The table lists the work function, surface energy and density of states near the Fermi level of 14 films that contain aluminium, calculated with PBEsol in SIESTA 5.4.2.

```
crystal,crystal structure,film,work function (eV),surface energy (J/m²),DOS within 0.2 eV of the Fermi level (states/eV per atom)
Al6Ni5Cu(010),Cmmm,18.3 Å,4.61,1.95,0.420
LiAl(110),Fd-3m,8.9 Å,3.82,0.92,0.305
AlFeCoNi(110),P4mm,4.1 Å,4.65,2.24,0.674
Al5Mo(10-10),P6_322,4.2 Å,4.17,2.16,0.647
Li2AlGa2As(11-20),P3m1,6.4 Å,4.01,0.79,0.376
ScAlAg2(110),Heusler,4.6 Å,3.57,1.47,0.655
Al3Cu(111),Cu3Au type,9.0 Å,3.92,0.99,0.375
AlCo2Si2(10-10),P-3m1,10.2 Å,4.63,2.69,0.493
Al2RuN3(010),Pmmn,6.2 Å,4.01,1.63,0.572
Al4CuPt(101),P4/mmm,10.1 Å,3.95,1.50,0.392
AlCo(001),P2_13,9.1 Å,4.40,2.56,1.182
TiAl4W(010),Amm2,7.6 Å,4.16,2.01,0.720
Al3Ni(11-20),R-3m,4.2 Å,4.17,1.63,0.625
AlNiRu(001),Cmcm,9.4 Å,4.56,2.48,1.062
```

At 2.69 J/m², the surface energy of AlCo2Si2(10-10) is the highest in the table. That of Li2AlGa2As(11-20), at 0.79 J/m², is the lowest. As a rule, the surface energy is higher where the work function is larger, with some exceptions. Compared with ScAlAg2(110), Li2AlGa2As(11-20) has the larger work function (4.01 eV against 3.57 eV) and still the lower surface energy (0.79 J/m² against 1.47 J/m²). Crystals that contain cobalt, 3 in number, average 2.50 J/m² in surface energy. The remaining ones average 1.59 J/m².